For 6 crystals that contain calcium I calculated the band gap, density, Poisson's ratio and Debye temperature with AM05, using SIESTA. The results are in the table below.

```
crystal	band gap (eV)	density (g/cm³)	Poisson's ratio	elastic Debye temperature (K)
CaPd2 (cubic Laves)	0.000	7.670	0.317	310
CaIn2Te4 (I-4)	1.262	5.235	0.352	118
CaSnO3 (R-3)	2.826	5.020	0.303	463
SrCaO2 (R-3m)	3.292	4.312	0.225	525
CaO (rock salt)	3.557	3.387	0.211	670
CaClF (P4/nmm)	5.768	3.058	0.282	391
```

Of all entries, CaIn2Te4 has the highest Poisson's ratio, at 0.352, and CaO has the lowest, at 0.211. Crystals with a higher Debye temperature mostly have a lower Poisson's ratio, though not in every case. CaSnO3 does not fit the trend. Compared with CaClF, its Debye temperature is higher (463 K against 391 K), while its Poisson's ratio is higher (0.303 against 0.282). The 3 crystals that contain oxygen have a mean Poisson's ratio of 0.246. The others average 0.317. AM05 usually underestimates band gaps relative to measurement.